Work function, density of states near the Fermi level, surface energy and mean nearest-neighbour distance across films that contain silicon

The table below lists work function, density of states near the Fermi level, surface energy and mean nearest-neighbour distance for 9 films that contain silicon, all calculated with PBEsol in the unnamed plane-wave code.

| crystal | crystal structure | film | work function (eV) | DOS within 0.2 eV of the Fermi level (states/eV per atom) | surface energy (J/m²) | mean nearest-neighbour distance (Å) |
|---|---|---|---|---|---|---|
| W2SiC(11-20) | P-6m2 | 8.9 Å | 4.53 | 0.41 | 2.86 | 2.206 |
| Hf2Si(100) | I4/mcm | 6.5 Å | 2.99 | 0.84 | 2.82 | 2.668 |
| VMo4Si2Ge(101) | I4/mcm | 8.6 Å | 4.40 | 0.78 | 2.38 | 2.511 |
| Zr3Ti3SiGe2(10-10) | P-62m | 6.1 Å | 3.67 | 1.33 | 2.37 | 2.619 |
| W2MoSi5Ge(010) | Cm | 4.5 Å | 4.56 | 0.53 | 2.32 | 2.505 |
| ZrTiSi2(100) | Pmn2_1 | 5.5 Å | 3.92 | 0.55 | 2.08 | 2.484 |
| Pt2SiGe(010) | Pmc2_1 | 12.0 Å | 4.71 | 0.43 | 1.93 | 2.405 |
| NiPtSi(100) | I-4m2 | 5.8 Å | 4.95 | 0.30 | 1.70 | 2.329 |
| PdSi(010) | Pnma | 10.4 Å | 4.76 | 0.34 | 1.60 | 2.391 |

The work function of NiPtSi(100) is largest in the table at 4.95 eV, while that of Hf2Si(100) is smallest at 2.99 eV. On the whole, crystals with a larger work function have a lower density of states near the Fermi level, though not every pair follows this. VMo4Si2Ge(101) and ZrTiSi2(100) don't fit this. The work function of VMo4Si2Ge(101) is larger (4.40 eV vs. 3.92 eV), but its density of states near the Fermi level of 0.78 states/eV per atom is higher than the 0.55 states/eV per atom of ZrTiSi2(100).